**Calculated degree of spin polarisation near the Fermi level and formation energy of crystals of space group P3m1 that contain sulfur**

The following table holds calculated degree of spin polarisation near the Fermi level and formation energy for 12 crystals of space group P3m1 that contain sulfur. The calculations used PBE+D3(BJ) and were run in GPAW 26.7.0.

```
crystal    degree of spin polarisation (%)  formation energy (eV/atom)
VBiSe2S2                             26.35                       -0.31
VInSe2S2                             23.94                       -0.42
VSnSe3S                              72.87                       -0.50
CoSO                                 18.56                       -0.52
VSn2Se2S4                            79.83                       -0.55
VWTe2S2                              57.48                       -0.56
VReSe2S2                             11.93                       -0.58
VMo2Se3S3                            40.61                       -0.85
ZrV2Se5S                             44.60                       -0.92
NbVTeS3                               4.68                       -0.92
Ti2VSe2S4                            20.39                       -1.16
HfNbVS6                              34.70                       -1.22
```

With 79.83 %, VSn2Se2S4 has the highest degree of spin polarisation near the Fermi level of all, while the degree of spin polarisation near the Fermi level of NbVTeS3, 4.68 %, is the lowest in the table. In this table, the degree of spin polarisation near the Fermi level and the formation energy are not related in any clear way.